# Band gaps for a set of crystals that contain bismuth

We calculated the band gaps of 13 crystals that contain bismuth with LDA in GPAW, and the table summarizes the results. Before these calculations, the structures were relaxed with a different method, PBE. Unlike the other columns, the mean atomic mass follows from the chemical formula and needs no calculation.

| crystal | structure | mean atomic mass (u) | band gap (eV) |
|---|---|---|---|
| NaBiO3 | R-3 | 56.0 | 1.054 |
| LaGa2BiO6 | P-3m1 | 58.3 | 2.089 |
| YPb2BiO6 | Fm-3m | 80.8 | 1.885 |
| ScBiTeO2 | I4mm | 82.7 | 0.492 |
| GaBiTeO2 | I4mm | 87.7 | 0.000 |
| YBiTeO2 | I4mm | 91.5 | 0.625 |
| LiBiSe2 | P4mm | 93.5 | 0.292 |
| Ga5Bi3P2 | Imm2 | 103.8 | 0.000 |
| Zr4Co4Bi3Sb | P-43m | 112.4 | 0.981 |
| TaBiSe4 | Cm | 117.6 | 0.000 |
| InGeBiTe4 | I-4m2 | 129.5 | 0.000 |
| Ga2InBi3 | P3m1 | 146.9 | 0.000 |
| HgPbBiAs | R3m | 172.9 | 0.000 |

The band gap and the mean atomic mass tend to move in opposite directions here: a larger band gap usually comes with a lower mean atomic mass. Compare Zr4Co4Bi3Sb with GaBiTeO2. Although Zr4Co4Bi3Sb has the larger band gap (0.981 eV versus 0.000 eV), its mean atomic mass of 112.4 u is higher than the 87.7 u of GaBiTeO2.